Drude plasma energy, bulk modulus, phonon-limited resistivity at 300 K and product of resistivity and mean free path in a set of elemental crystals

The Drude plasma energy, bulk modulus, phonon-limited resistivity at 300 K and product of resistivity and mean free path tabulated here were calculated for 13 elemental crystals. The calculations used r2SCAN and were run in the unnamed plane-wave code.

\begin{tabular}{lrrrrr}
\hline
crystal & structure & Drude plasma energy (eV) & bulk modulus (GPa) & resistivity from phonons at 300 K (μΩ cm) & resistivity × mean free path (×10⁻¹⁶ Ω m²) \\
\hline
Na & hcp & 6.11 & 7.63 & 2.90 & 14.28 \\
Ca & fcc & 4.64 & 17.98 & 5.84 & 12.75 \\
Cd & P6\_3/mmc & 8.09 & 49.59 & 11.96 & 11.39 \\
Lu & hcp & 4.09 & 46.79 & 51.53 & 10.19 \\
Li & hcp & 6.75 & 12.97 & 9.09 & 9.90 \\
Li & bcc & 6.95 & 13.06 & 9.88 & 9.69 \\
Li & fcc & 6.91 & 13.07 & 8.85 & 9.57 \\
W & bcc & 7.52 & 320.33 & 5.07 & 8.90 \\
Mo & bcc & 8.67 & 272.45 & 5.40 & 6.24 \\
Os & hcp & 8.62 & 430.13 & 7.35 & 5.59 \\
Ru & hcp & 8.99 & 339.65 & 6.52 & 4.61 \\
Nb & bcc & 9.26 & 174.73 & 19.39 & 3.96 \\
Ir & fcc & 10.78 & 377.30 & 4.69 & 3.74 \\
\hline
\end{tabular}

The bulk modulus ranges from 7.63 GPa for Na up to 430.13 GPa for Os. There is a general tendency for the product of resistivity and mean free path to be smaller where the bulk modulus is higher, although the pattern is not strict. An exception is Ca compared with Li (hcp): although the bulk modulus of Ca is higher (17.98 GPa against 12.97 GPa), its product of resistivity and mean free path is larger (12.75 ×10⁻¹⁶ Ω m² against 9.90 ×10⁻¹⁶ Ω m²). Averaged over the 3 crystals that contain lithium, the bulk modulus is 13.03 GPa. For the remaining crystals the average is 203.66 GPa.